### Iodine-doped crystals that contain tellurium compared by distance to the site's neighbours and change in volume per atom

Values of distance to the site's neighbours and change in volume per atom were computed with rVV10 in the unnamed plane-wave code for 11 iodine-doped crystals that contain tellurium. They are listed below.

```
crystal	crystal structure	defect	mean distance to neighbours (Å)	change in volume (%)
BiTe	P-3m1	I-doped, cell of 36 atoms	3.34	0.95
BiTeF	P6_3mc	I-doped, cell of 24 atoms	3.23	0.49
Hf3Te4S2	P3m1	I-doped, cell of 36 atoms	2.98	-0.11
Hf4TaTe4S6	P-3m1	I-doped, cell of 60 atoms	2.97	0.07
Bi3SbTe5Se	R3m	I-doped, cell of 40 atoms	3.25	1.93
Hf3Te2	I4/mmm	I-doped, cell of 25 atoms	3.06	0.34
VMoTe3S	P3m1	I-doped, cell of 24 atoms	2.74	-0.03
Ge4TeSeS2	Pm	I-doped, cell of 32 atoms	3.06	-0.06
GeSb4Te7	P-3m1	I-doped, cell of 48 atoms	3.25	0.73
GeBi2Te4	R3m	I-doped, cell of 28 atoms	3.25	1.37
SiTe2	CdI2 type	I-doped, cell of 54 atoms	3.09	0.77
```

With 3.34 Å, I-doped BiTe has the largest distance to the site's neighbours in the table, while I-doped VMoTe3S has the smallest, 2.74 Å. For most crystals in the table, a larger change in volume per atom corresponds to a larger distance to the site's neighbours.

The trend is broken by I-doped Hf4TaTe4S6 and I-doped Ge4TeSeS2. With 0.07 %, I-doped Hf4TaTe4S6 has a larger change in volume per atom than I-doped Ge4TeSeS2 with -0.06 %, but the distance to the site's neighbours of I-doped Hf4TaTe4S6 (2.97 Å) is smaller than that of I-doped Ge4TeSeS2 (3.06 Å). The mean distance to the site's neighbours is 2.94 Å for the 4 crystals that contain sulfur and 3.21 Å for all other crystals in the table.